**Ionisation energy, electron affinity and band gap of films that contain aluminium**

Here are ionisation energy, electron affinity and band gap of 19 films that contain aluminium. Every number comes from an HSE06@PBE calculation in GPAW. Before these calculations, all crystal structures were relaxed with LDA.

| crystal | crystal structure | film | ionisation energy (eV) | electron affinity (eV) | band gap (eV) |
|---|---|---|---|---|---|
| AlGaInAs3(11-20) | P3m1 | 6.1 Å | 5.5 | 4.60 | 0.87 |
| InAlSb2(11-20) | R3m | 11.1 Å | 4.9 | 3.92 | 1.03 |
| AlGa2Sb3(11-20) | P3m1 | 8.6 Å | 4.9 | 3.80 | 1.13 |
| Al2AsP(11-20) | P3m1 | 5.9 Å | 6.0 | 4.21 | 1.80 |
| GaAlAs2(010) | Cm | 17.9 Å | 5.5 | 3.60 | 1.85 |
| Ga3AlAs4(010) | Cm | 7.9 Å | 5.6 | 3.56 | 2.06 |
| AlAgTe2(110) | I-42d | 11.0 Å | 5.9 | 3.77 | 2.10 |
| AlIn3As4(010) | Cm | 4.2 Å | 5.6 | 3.37 | 2.19 |
| GaAl3As4(010) | Cm | 4.0 Å | 6.1 | 3.41 | 2.69 |
| Al2GaP3(11-20) | P3m1 | 3.8 Å | 6.4 | 3.46 | 2.90 |
| Al2Ga3N5(110) | – | 8 Å, Al at the surface | 6.2 | 3.28 | 2.94 |
| AlGaInN3(001) | P2_1 | 14.6 Å | 6.9 | 3.97 | 2.94 |
| Al2GaInO6(10-10) | P-3m1 | 5.4 Å | 7.5 | 4.04 | 3.44 |
| GaAlN2(11-20) | P3m1 | 6.2 Å | 6.7 | 3.07 | 3.60 |
| TaAlO4(100) | I-4m2 | 5.7 Å | 7.3 | 3.46 | 3.80 |
| Li3AlGa2O6(100) | C2/m | 12.9 Å | 6.5 | 2.59 | 3.90 |
| AlN(10-10) | wurtzite | 10.7 Å | 6.5 | 2.56 | 3.97 |
| AlGaO3(11-20) | R3c | 9.7 Å | 8.4 | 4.24 | 4.12 |
| Al2O3(100) | C2/m | 5.7 Å | 8.3 | 2.08 | 6.25 |

Sorting by band gap roughly sorts by ionisation energy as well, with a larger band gap usually meaning a higher ionisation energy. AlN(10-10) and Al2GaInO6(10-10) do not fit the tendency. The band gap of AlN(10-10) is larger (3.97 eV against 3.44 eV), while its ionisation energy is lower (6.5 eV against 7.5 eV). Another case of this kind concerns AlIn3As4(010) and Al2AsP(11-20). Of the two, AlIn3As4(010) has the larger band gap, 2.19 eV as opposed to 1.80 eV, whereas its ionisation energy is lower: 5.6 eV against 6.0 eV for Al2AsP(11-20). Splitting the table, the 5 crystals that contain oxygen average 7.6 eV in ionisation energy, against 5.9 eV for all others.